Listed below are 15 point defects in crystals that contain niobium together with their defect formation energy and density of states near the Fermi level, as calculated with PBE using VASP 6.6.1.

| crystal | crystal structure | defect | defect formation energy (eV) | DOS within 0.4 eV of the Fermi level (states/eV per atom) |
|---|---|---|---|---|
| Ti3NbN4 | P4/mmm | C interstitial, cell of 33 atoms | 5.1 | 0.41 |
| TiNb2CN2 | I4mm | Ti vacancy, cell of 29 atoms | 2.8 | 0.39 |
| Ba2ZrNbO6 | Fm-3m | Zr-on-Ba antisite, cell of 30 atoms | 3.6 | 0.29 |
| TiTaNb2C4 | P2/m | Nb-on-Ta antisite, cell of 32 atoms | 0.1 | 0.34 |
| NbMo | Cmmm | Mo vacancy, cell of 31 atoms | 3.7 | 0.82 |
| TaNbC2 | P-6m2 | Nb vacancy, cell of 31 atoms | 6.1 | 0.32 |
| Nb2N | P-31m | O interstitial, cell of 28 atoms | −1.3 | 0.48 |
| Nb | bcc | B interstitial, cell of 33 atoms | 0.1 | 1.19 |
| TaNb3 | Fm-3m | H interstitial, cell of 33 atoms | −0.4 | 1.30 |
| NbN | NiAs type | Nb vacancy, cell of 35 atoms | −0.4 | 0.27 |
| TiNbSi4 | Amm2 | Ti vacancy, cell of 29 atoms | 2.0 | 0.33 |
| TaNbGa6 | C2/m | H interstitial, cell of 25 atoms | 1.1 | 0.28 |
| Zr3NbC4 | R-3m | Nb-on-Zr antisite (site 2 of 2), cell of 32 atoms | 0.5 | 0.26 |
| TaNb2VC3 | R3m | Nb vacancy (3-fold site), cell of 27 atoms | 3.9 | 0.49 |
| Nb3Pb | Pm-3n | Pb-on-Nb antisite, cell of 32 atoms | 1.3 | 0.84 |

The density of states near the Fermi level ranges from 0.26 states/eV per atom for the Nb-on-Zr antisite in Zr3NbC4 to 1.30 states/eV per atom for the H interstitial in TaNb3. The values in the table reveal no clear connection between density of states near the Fermi level and defect formation energy. The defect energies are for neutral defects, with atoms exchanged against the pure elements.